Minimum direct gap, effective hole mass and effective electron mass of selected crystals that contain strontium

Calculated values of minimum direct gap, effective hole mass and effective electron mass are tabulated for 7 crystals that contain strontium. The method is LDA (VWN) and the program FLEUR. All structures were first relaxed using PBEsol. The mean atomic mass is fixed by the formula and is not an output of the calculations.

| crystal | mean atomic mass (u) | minimum direct gap (eV) | hole mass (mₑ) | electron mass (mₑ) |
|---|---|---|---|---|
| SrLi4Se2I2 (P4/mmm) | 58.57 | 1.92 | 0.648 | 0.549 |
| SrTe (rock salt) | 107.61 | 2.31 | 0.322 | 0.337 |
| SrS (rock salt) | 59.84 | 2.70 | 0.488 | 0.396 |
| SrO (rock salt) | 51.81 | 3.23 | 0.812 | 0.500 |
| SrZrO3 (R3m) | 45.37 | 3.77 | 1.320 | 0.655 |
| SrIF (P4/nmm) | 77.84 | 4.15 | 0.824 | 0.288 |
| SrClF (P4/nmm) | 47.36 | 5.59 | 1.415 | 0.542 |

On the whole, the effective hole mass is larger where the minimum direct gap is larger. SrTe and SrLi4Se2I2 go against this: SrTe has the larger minimum direct gap (2.31 eV against 1.92 eV), yet its effective hole mass is smaller (0.322 mₑ against 0.648 mₑ). Of all the entries, SrClF has the largest minimum direct gap, at 5.59 eV. The smallest is that of SrLi4Se2I2, at 1.92 eV.